### Computed density and mean nearest-neighbour distance of selected crystals of space group P2_1

We calculated the density and mean nearest-neighbour distance of 13 crystals of space group P2_1 with SevenNet-l3i5 in SevenNet, and the table summarizes the results.

| crystal | density (g/cm³) | mean nearest-neighbour distance (Å) |
|---|---|---|
| CrFeSi2 | 5.867 | 2.295 |
| FeCoSi2 | 6.482 | 2.301 |
| ZrSiO4 | 4.929 | 1.796 |
| Co2SiGe | 7.765 | 2.342 |
| ZrTiO4 | 5.078 | 2.002 |
| CoRuSiGe | 8.339 | 2.393 |
| Al2NiRu | 6.678 | 2.480 |
| Fe2BSb | 7.256 | 2.130 |
| MgZnSi2N4 | 3.912 | 1.832 |
| SiGeO4 | 2.935 | 1.671 |
| FeCoGe2 | 8.559 | 2.350 |
| MnCrSi2 | 5.752 | 2.290 |
| PdRuSiGe | 8.827 | 2.455 |

Crystals with a larger mean nearest-neighbour distance mostly have a higher density as well, though this is a tendency and not a strict rule. Compare Al2NiRu with FeCoGe2. Although Al2NiRu has the larger mean nearest-neighbour distance (2.480 Å versus 2.350 Å), its density of 6.678 g/cm³ is lower than the 8.559 g/cm³ of FeCoGe2.